Here are 12 crystals of two elements with their heat capacity at 300 K and longitudinal speed of sound. None of these numbers were measured. They come from PBEsol calculations run in Quantum ESPRESSO.

```json
[
  {"crystal": "NaI", "structure": "rock salt", "isobaric heat capacity at 300 K (J/(K·mol of atoms))": 26.1, "longitudinal speed of sound (km/s)": 2.802},
  {"crystal": "BaCl2", "structure": "fluorite", "isobaric heat capacity at 300 K (J/(K·mol of atoms))": 25.0, "longitudinal speed of sound (km/s)": 3.740},
  {"crystal": "CdO", "structure": "wurtzite", "isobaric heat capacity at 300 K (J/(K·mol of atoms))": 21.4, "longitudinal speed of sound (km/s)": 4.327},
  {"crystal": "ScPt3", "structure": "Cu3Au type", "isobaric heat capacity at 300 K (J/(K·mol of atoms))": 24.6, "longitudinal speed of sound (km/s)": 4.703},
  {"crystal": "ZrIr3", "structure": "Cu3Au type", "isobaric heat capacity at 300 K (J/(K·mol of atoms))": 24.6, "longitudinal speed of sound (km/s)": 5.340},
  {"crystal": "OsSe2", "structure": "Pa-3", "isobaric heat capacity at 300 K (J/(K·mol of atoms))": 23.2, "longitudinal speed of sound (km/s)": 5.501},
  {"crystal": "AlCl3", "structure": "R-3c", "isobaric heat capacity at 300 K (J/(K·mol of atoms))": 23.1, "longitudinal speed of sound (km/s)": 5.604},
  {"crystal": "AlOs", "structure": "CsCl type", "isobaric heat capacity at 300 K (J/(K·mol of atoms))": 22.9, "longitudinal speed of sound (km/s)": 5.611},
  {"crystal": "IrRu", "structure": "WC type", "isobaric heat capacity at 300 K (J/(K·mol of atoms))": 24.3, "longitudinal speed of sound (km/s)": 5.881},
  {"crystal": "AlRh", "structure": "CsCl type", "isobaric heat capacity at 300 K (J/(K·mol of atoms))": 22.7, "longitudinal speed of sound (km/s)": 6.548},
  {"crystal": "CoSi2", "structure": "fluorite", "isobaric heat capacity at 300 K (J/(K·mol of atoms))": 21.5, "longitudinal speed of sound (km/s)": 7.628},
  {"crystal": "AlH3", "structure": "R-3c", "isobaric heat capacity at 300 K (J/(K·mol of atoms))": 10.1, "longitudinal speed of sound (km/s)": 8.045}
]
```

The longitudinal speed of sound and the heat capacity at 300 K tend to move in opposite directions. Where the longitudinal speed of sound is higher, the heat capacity at 300 K is usually lower. Not every crystal fits. IrRu has a higher longitudinal speed of sound than CdO, 5.881 km/s against 4.327 km/s. Yet its heat capacity at 300 K is higher, 24.3 J/(K·mol of atoms) against 21.4 J/(K·mol of atoms).

Split the table in two. The 4 crystals that contain aluminium average 19.7 J/(K·mol of atoms) in heat capacity at 300 K, the rest 23.8 J/(K·mol of atoms). The heat capacity at 300 K ranges from 10.1 J/(K·mol of atoms) for AlH3 up to 26.1 J/(K·mol of atoms) for NaI.